**Effective hole mass, band gap and mean nearest-neighbour distance of selected crystals that contain cadmium**

The table below lists effective hole mass, band gap and mean nearest-neighbour distance for 8 crystals that contain cadmium, calculated with PBEsol+D3 in GPAW 26.7.0. Note on the mass column: it is determined by the formula and involves no calculation. As a rule, band gaps calculated with PBEsol+D3 come out smaller than measured.

| crystal | hole mass (mₑ) | mean atomic mass (u) | band gap (eV) | mean nearest-neighbour distance (Å) |
|---|---|---|---|---|
| CdS (P6_3mc) | 0.3 | 72.2 | 1.096 | 2.496 |
| Al2CdS4 (spinel) | 0.6 | 42.1 | 2.490 | 2.417 |
| ZnCdTe2 (P3m1) | 0.2 | 108.2 | 0.842 | 2.650 |
| CdGeO3 (R-3c) | 1.9 | 46.6 | 1.132 | 1.969 |
| ZnCdSe2 (P3m1) | 0.2 | 83.9 | 0.742 | 2.466 |
| CaCdSn2O6 (R3) | 2.1 | 48.6 | 1.957 | 2.088 |
| Ga2CdS4 (spinel) | 0.6 | 54.3 | 1.534 | 2.452 |
| CdZnS2 (P3m1) | 0.4 | 60.5 | 1.390 | 2.351 |

Sorting by mean atomic mass roughly reverses the order by effective hole mass, with a higher mean atomic mass usually meaning a smaller effective hole mass. CaCdSn2O6 and Al2CdS4 do not fit the tendency. The mean atomic mass of CaCdSn2O6 is higher (48.6 u against 42.1 u), while its effective hole mass is larger (2.1 mₑ against 0.6 mₑ). Mean effective hole mass: 0.3 mₑ for the 3 crystals that contain zinc, 1.1 mₑ for the remaining ones.